Here we turn to 12 crystals that contain rubidium. Their bulk modulus, volume per atom and Debye temperature, as calculated with SevenNet-l3i5 in SevenNet, are listed in the table that follows.

```
crystal	structure	bulk modulus (GPa)	volume per atom (Å³)	elastic Debye temperature (K)
CsRbBr2	P4/mmm	13.81	39.8	119.3
CsRb3K2Br6	Cmmm	14.31	36.9	124.2
Rb6Br5Cl	C2/m	14.27	36.3	136.6
CsRbTiCl6	F-43m	9.55	31.5	127.5
RbNbSe3	Amm2	44.23	28.6	173.5
Rb2Cd8As5P	Pm	28.87	28.2	172.0
RbLaZr2S6	P4/mmm	75.77	25.2	315.5
Rb8NbGaO8	C2/m	16.99	23.3	153.6
RbSnF3	cubic perovskite	43.82	21.3	245.0
RbMg2BO3F2	R32	26.26	18.1	331.3
RbNiF3	cubic perovskite	82.37	14.1	409.8
RbKMg2F6	Fm-3m	64.63	13.7	477.2
```

Of the crystals in the table, RbKMg2F6 has the highest Debye temperature, 477.2 K, and CsRbBr2 the lowest, 119.3 K. On the whole, crystals with a larger volume per atom tend to have a lower Debye temperature, although the trend is not without exceptions. The tendency does not hold for RbNbSe3 and Rb8NbGaO8. With a larger volume per atom (28.6 Å³ against 23.3 Å³), RbNbSe3 still has a higher Debye temperature (173.5 K against 153.6 K). If we separate out the 4 crystals that contain fluorine, their mean Debye temperature comes to 365.8 K, compared with 165.3 K for the others.

We should keep in mind that such calculations say nothing about whether every one of these crystals can be made. Some of them are known only on paper.